## Change in volume per atom, distance to the site's neighbours and maximum gap near the Fermi level across point defects in crystals that contain bismuth

Here are 9 point defects in crystals that contain bismuth with their change in volume per atom, distance to the site's neighbours and maximum gap near the Fermi level. The values come from rVV10 calculations run in the unnamed code.

| crystal | crystal structure | defect | change in volume (%) | mean distance to neighbours (Å) | max. gap near the Fermi level (eV) |
|---|---|---|---|---|---|
| Bi2Sb2Te5S | Cm | Cd-doped, cell of 30 atoms | −0.99 | 3.1206 | 0.4 |
| Bi2Se3 | R-3m | Sr-doped, cell of 35 atoms | 0.25 | 3.1028 | 0.4 |
| GeBi2Te4 | R3m | 25% As | −8.22 | 3.0582 | 0.3 |
| GeBi4Te7 | P-3m1 | Cl-doped, cell of 36 atoms | 0.12 | 3.0513 | 0.4 |
| BiI | C2/m | Te-doped, cell of 24 atoms | −1.28 | 3.0223 | 0.3 |
| Bi4Sb2Te8S | C2/m | Mg-doped, cell of 30 atoms | −1.82 | 2.9553 | 0.3 |
| Bi2Te3 | R-3m | As-doped, cell of 35 atoms | −1.50 | 2.8916 | 0.2 |
| Hg3Bi2S2Cl8 | C2/m | 25% Pb | −0.25 | 2.8857 | 2.5 |
| SrBi2O4 | C2/m | Se-doped, cell of 28 atoms | 9.43 | 2.6330 | 2.1 |

Se-doped SrBi2O4 has the largest change in volume per atom in the table at 9.43 %, and GeBi2Te4 with 25% As the smallest at −8.22 %. Maximum gap near the Fermi level and change in volume per atom tend to move together here. The crystals with a larger maximum gap near the Fermi level mostly show a larger change in volume per atom. GeBi2Te4 with 25% As and As-doped Bi2Te3 go against this. GeBi2Te4 with 25% As has the larger maximum gap near the Fermi level of the two (0.3 eV against 0.2 eV), yet its change in volume per atom is smaller: −8.22 % against −1.50 %. Averaged over the 5 crystals that contain tellurium, the change in volume per atom is −2.48 %. For the rest it is 2.04 %.